The table brings together 12 films with (100) faces that contain germanium and their surface energy and mean nearest-neighbour distance, every figure the result of a calculation with PET-MAD-S 1.6, run in UPET.

\begin{tabular}{lrrrr}
\hline
crystal & crystal structure & film & surface energy (J/m²) & mean nearest-neighbour distance (Å) \\
\hline
Zr2SiGe(100) & Pmn2\_1 & 11.5 Å & 1.76 & 2.608 \\
CdCu2GeSe4(100) & I-42m & 8.6 Å & 0.75 & 2.355 \\
Hf3Ge2(100) & P4/mbm & 7.1 Å & 2.30 & 2.694 \\
PdRuSiGe(100) & P2\_1 & 9.6 Å & 1.53 & 2.463 \\
PdIrGe(100) & P4/nmm & 3.9 Å & 1.59 & 2.446 \\
Pd2GeSn(100) & Pmn2\_1 & 7.1 Å & 1.11 & 2.530 \\
Nb2GeSe(100) & Imm2 & 5.2 Å & 1.98 & 2.544 \\
Sc2GeTe4(100) & I-4m2 & 5.9 Å & 0.19 & 2.779 \\
NaAlGe(100) & P4/nmm & 6.3 Å & 0.63 & 2.701 \\
WSiGe(100) & I4mm & 8.2 Å & 2.46 & 2.590 \\
SrCaGe(100) & Pnma & 8.2 Å & 0.72 & 3.126 \\
Ag2GeS3(100) & Cmc2\_1 & 11.7 Å & 0.17 & 2.297 \\
\hline
\end{tabular}

As far as this table goes, the surface energy and the mean nearest-neighbour distance seem to be unrelated. No crystal in the table has a surface energy above that of WSiGe(100), which comes to 2.46 J/m², and none falls below that of Ag2GeS3(100), at 0.17 J/m².